## Crystals of two elements: maximum instantaneous d-shell moment and maximum lasting d-shell moment

This table covers 16 crystals of two elements. It gives their maximum instantaneous d-shell moment and maximum lasting d-shell moment, calculated with PBEsol+DMFT. The program was w2dynamics. The crystal structures were relaxed beforehand with a different method, r2SCAN. DMFT describes the paramagnet at 600 K. The mean atomic mass is not a calculated result. It follows from the formula.

```json
[
  {"crystal": "Ti4O (Pm-3m)", "mean atomic mass (u)": 41, "max. instantaneous moment of a d shell (μB)": 1.692, "max. lasting moment of a d shell (μB)": 0.199},
  {"crystal": "CoGe2 (fluorite)", "mean atomic mass (u)": 68, "max. instantaneous moment of a d shell (μB)": 1.332, "max. lasting moment of a d shell (μB)": 0.071},
  {"crystal": "Mn3Ge (Cu3Au type)", "mean atomic mass (u)": 59, "max. instantaneous moment of a d shell (μB)": 3.195, "max. lasting moment of a d shell (μB)": 2.826},
  {"crystal": "NiGe (P6/mmm)", "mean atomic mass (u)": 66, "max. instantaneous moment of a d shell (μB)": 0.983, "max. lasting moment of a d shell (μB)": 0.056},
  {"crystal": "MoO2 (rutile)", "mean atomic mass (u)": 43, "max. instantaneous moment of a d shell (μB)": 2.127, "max. lasting moment of a d shell (μB)": 1.637},
  {"crystal": "MnAu3 (Cu3Au type)", "mean atomic mass (u)": 161, "max. instantaneous moment of a d shell (μB)": 4.006, "max. lasting moment of a d shell (μB)": 3.942},
  {"crystal": "RhP2 (P2_1/c)", "mean atomic mass (u)": 55, "max. instantaneous moment of a d shell (μB)": 1.199, "max. lasting moment of a d shell (μB)": 0.000},
  {"crystal": "Ni2Si (antifluorite)", "mean atomic mass (u)": 48, "max. instantaneous moment of a d shell (μB)": 0.982, "max. lasting moment of a d shell (μB)": 0.066},
  {"crystal": "Nb2C (P-31m)", "mean atomic mass (u)": 66, "max. instantaneous moment of a d shell (μB)": 1.691, "max. lasting moment of a d shell (μB)": 0.063},
  {"crystal": "MoSi2 (Cmcm)", "mean atomic mass (u)": 51, "max. instantaneous moment of a d shell (μB)": 1.681, "max. lasting moment of a d shell (μB)": 0.075},
  {"crystal": "Fe7Ni2 (P-31m)", "mean atomic mass (u)": 56, "max. instantaneous moment of a d shell (μB)": 2.508, "max. lasting moment of a d shell (μB)": 2.073},
  {"crystal": "NbB2 (P6/mmm)", "mean atomic mass (u)": 38, "max. instantaneous moment of a d shell (μB)": 1.678, "max. lasting moment of a d shell (μB)": 0.065},
  {"crystal": "FeNi (P4/mmm)", "mean atomic mass (u)": 57, "max. instantaneous moment of a d shell (μB)": 2.589, "max. lasting moment of a d shell (μB)": 2.243},
  {"crystal": "NiGe2 (fluorite)", "mean atomic mass (u)": 68, "max. instantaneous moment of a d shell (μB)": 0.985, "max. lasting moment of a d shell (μB)": 0.034},
  {"crystal": "PtRu (P4/nmm)", "mean atomic mass (u)": 148, "max. instantaneous moment of a d shell (μB)": 1.595, "max. lasting moment of a d shell (μB)": 0.133},
  {"crystal": "Ta4Nb (I4/m)", "mean atomic mass (u)": 163, "max. instantaneous moment of a d shell (μB)": 1.728, "max. lasting moment of a d shell (μB)": 0.128}
]
```

MnAu3 has the largest maximum lasting d-shell moment in the table, 3.942 μB. RhP2 has the smallest maximum lasting d-shell moment, 0.000 μB. As a rule, the maximum lasting d-shell moment is larger where the maximum instantaneous d-shell moment is larger. The rule is not strict. An exception: RhP2 has a larger maximum instantaneous d-shell moment than Ni2Si (1.199 μB against 0.982 μB). Its maximum lasting d-shell moment is smaller all the same (0.000 μB against 0.066 μB).